The following table gathers the density of states near the Fermi level, maximum atomic spin moment and work function of 8 films that contain copper. All values come from calculations with PBE, carried out in VASP. The crystal structures used here had been relaxed beforehand with PBEsol.

\begin{tabular}{lrrrrr}
\hline
crystal & crystal structure & film & DOS within 0.2 eV of the Fermi level (states/eV per atom) & max. spin moment of an atom (μB) & work function (eV) \\
\hline
NiCuO4(110) & Imma & 7.9 Å & 0.53 & 0.263 & 6.67 \\
AlCo2Cu3(11-20) & – & 7 Å, Al at the surface & 0.81 & 1.382 & 4.25 \\
CoCu(001) & P2/m & 6.1 Å & 1.00 & 1.683 & 4.87 \\
NiCu(11-20) & WC type & 8.6 Å & 1.06 & 0.414 & 4.53 \\
CoNiCu(100) & C2/m & 12.2 Å & 1.06 & 1.722 & 5.21 \\
CoCu2(100) & C2/m & 6.1 Å & 1.08 & 1.542 & 4.89 \\
Co2NiCu(100) & I4/mmm & 5.1 Å & 1.34 & 1.860 & 4.70 \\
CuRu3(111) & Cu3Au type & 6.5 Å & 1.36 & 0.528 & 5.00 \\
\hline
\end{tabular}

The work function is largest for NiCuO4(110), where it reaches 6.67 eV, and smallest for AlCo2Cu3(11-20), where it comes to 4.25 eV. Within this set of crystals, the maximum atomic spin moment and the work function vary without any clear connection between them.